For this report, 7 films that contain oxygen were studied. Their ionisation energy and electron affinity, as calculated with PBE+D3(BJ) in CP2K, are shown in the table. Before these calculations, the crystal structures were relaxed with r2SCAN, which is another method.

```
crystal          crystal structure    film  ionisation energy (eV)  electron affinity (eV)
K2O(110)              antifluorite  11.2 Å                   2.521                     1.4
Ca4P2O(100)                 I4/mmm   9.0 Å                   2.938                     2.0
Mg2Ge3O8(100)                 C2/m  14.6 Å                   5.447                     2.3
SrBiClO2(100)                 Cmcm   8.5 Å                   5.681                     4.2
AgO(001)                    P2_1/c  10.7 Å                   5.785                     5.8
Si2N2O(110)                 Cmc2_1  18.9 Å                   6.704                     3.0
Zn2CuAs2O8(001)                P-1   6.3 Å                   7.777                     5.7
```

Crystals with a larger electron affinity mostly have a higher ionisation energy as well, although this is a tendency and not a strict rule. SrBiClO2(100) and Si2N2O(110) go against this tendency. SrBiClO2(100) has the larger electron affinity of the two (4.2 eV against 3.0 eV), but its ionisation energy (5.681 eV) is lower than that of Si2N2O(110) (6.704 eV). The largest electron affinity is found for AgO(001) and the smallest for K2O(110), with values of 5.8 eV and 1.4 eV.